**Density of states near the Fermi level and work function of films that contain nitrogen**

Calculated values of density of states near the Fermi level and work function are reported here for 12 films that contain nitrogen. They were obtained with Quantum ESPRESSO at the PBEsol level. All calculations used structures that had been relaxed beforehand with PBE.

| crystal | crystal structure | film | DOS within 0.2 eV of the Fermi level (states/eV per atom) | work function (eV) |
|---|---|---|---|---|
| ZrTiN2(100) | Pmmn | 9.3 Å | 0.5 | 3.6 |
| HfTi2CN2(001) | Immm | 13.9 Å | 0.4 | 3.3 |
| TaNb2N3(10-10) | – | 8 Å, Ta at the surface | 0.5 | 4.0 |
| ZrHfN2(11-20) | P-6m2 | 9.5 Å | 0.5 | 3.9 |
| TaWN2(100) | Imm2 | 8.8 Å | 0.4 | 4.5 |
| Hf2CN(010) | Pmmn | 9.2 Å | 0.1 | 2.9 |
| Zr2HfN3(001) | I4/mmm | 20.6 Å | 0.3 | 2.3 |
| Ta5Mo2N7(11-20) | – | 10 Å, Mo at the surface | 0.5 | 4.5 |
| V2CN(110) | P4/mmm | 6.2 Å | 0.9 | 4.1 |
| TiN(001) | rock salt | 10.6 Å | 0.4 | 3.0 |
| HfN(001) | rock salt | 13.6 Å | 0.3 | 2.5 |
| ZrN(110) | rock salt | 9.7 Å | 0.4 | 2.8 |

The 3 crystals that contain tantalum have a mean work function of 4.3 eV, compared with 3.2 eV for the remainder. In most cases, a crystal whose density of states near the Fermi level is higher also has a work function that is larger. A comparison of ZrTiN2(100) and TaWN2(100) runs against this tendency. ZrTiN2(100) has the higher density of states near the Fermi level of the two (0.5 states/eV per atom against 0.4 states/eV per atom), while its work function (3.6 eV) is smaller than that of TaWN2(100) (4.5 eV).